### Crystals of four elements: calculated minimum optical phonon frequency and maximum zone-centre phonon frequency without LO shift

Covered here: 13 crystals of four elements, each with its minimum optical phonon frequency and maximum zone-centre phonon frequency without LO shift as calculated by PET-OMAD-S in UPET 0.3.1.

\begin{tabular}{lrrr}
\hline
crystal & structure & min. optical phonon at Γ (cm⁻¹) & max. phonon at Γ, no LO shift (cm⁻¹) \\
\hline
Al2SbP2N & I-4m2 & 51 & 522.65 \\
MgZn2CdS4 & R3m & 42 & 382.10 \\
Zr3PbO4F6 & Fm-3m & 54 & 642.02 \\
Sc2InBN4 & P3m1 & -312 & 1189.48 \\
MgCd3Te2Se2 & Pm & 27 & 284.30 \\
AgSbSeS & R3m & 69 & 210.57 \\
ScTaCd2As2 & F222 & 47 & 296.10 \\
Zn2Pb2TeSe3 & Pm & 31 & 209.26 \\
Y2Sc3AlN6 & Cm & 77 & 690.58 \\
Al2B2Sb3As & R3m & 34 & 582.86 \\
TaNbW2S8 & Pm & 83 & 458.75 \\
Al3Ga3Sb5N & Pmm2 & -79 & 353.07 \\
Zr3HfCN3 & Pm-3m & 157 & 560.39 \\
\hline
\end{tabular}

Among all entries, Zr3HfCN3 shows the highest minimum optical phonon frequency (157 cm⁻¹) and Sc2InBN4 the lowest (-312 cm⁻¹). Sorted by minimum optical phonon frequency, the crystals fall in no recognizable order of maximum zone-centre phonon frequency without LO shift. Splitting the table, the 3 crystals that contain scandium average -63 cm⁻¹ in minimum optical phonon frequency, while the others average 47 cm⁻¹.

Sign convention: a negative value in the phonon frequency column marks an imaginary mode, and such a mode means the structure is unstable in this form.